### Density of states near the Fermi level and work function of films that contain ruthenium

The table lists density of states near the Fermi level and work function for 14 films that contain ruthenium. All values were calculated with PBEsol in SIESTA. These calculations used structures already relaxed with r2SCAN.

| crystal | crystal structure | film | DOS within 0.2 eV of the Fermi level (states/eV per atom) | work function (eV) |
|---|---|---|---|---|
| RuO3(11-20) | P6_322 | 7.1 Å | 0.6 | 6.352 |
| PtRu5(010) | Pmmn | 6.4 Å | 1.2 | 5.144 |
| NiRuSi4(101) | P4/mmm | 9.5 Å | 0.5 | 4.980 |
| RuB2(100) | Pmmn | 7.1 Å | 0.3 | 4.889 |
| BaRu2O6(11-20) | P-31m | 10.6 Å | 0.5 | 4.825 |
| Ni2PtRu3(100) | Pmma | 5.6 Å | 1.6 | 4.739 |
| Rh2Ru5(100) | C2/m | 8.8 Å | 1.3 | 4.685 |
| NiRuMo(001) | C2/m | 6.0 Å | 1.2 | 4.659 |
| RuWN(100) | P4/nmm | 4.2 Å | 0.7 | 4.476 |
| TiAlCoRu(110) | F-43m | 10.4 Å | 0.6 | 4.314 |
| Ru2Si(100) | Pnma | 10.5 Å | 0.9 | 4.282 |
| Al4CuRu(100) | I422 | 11.9 Å | 0.5 | 4.100 |
| Al6CuRu2(100) | C2/m | 8.4 Å | 0.4 | 3.701 |
| Zr3Ru2MoSi3(010) | Amm2 | 17.7 Å | 0.5 | 3.668 |

Across these crystals, work function does not follow density of states near the Fermi level in any clear way. Averaged over the 3 crystals that contain nickel, the density of states near the Fermi level comes to 1.1 states/eV per atom. Over the others it comes to 0.7 states/eV per atom. The density of states near the Fermi level ranges from 0.3 states/eV per atom for RuB2(100) to 1.6 states/eV per atom for Ni2PtRu3(100).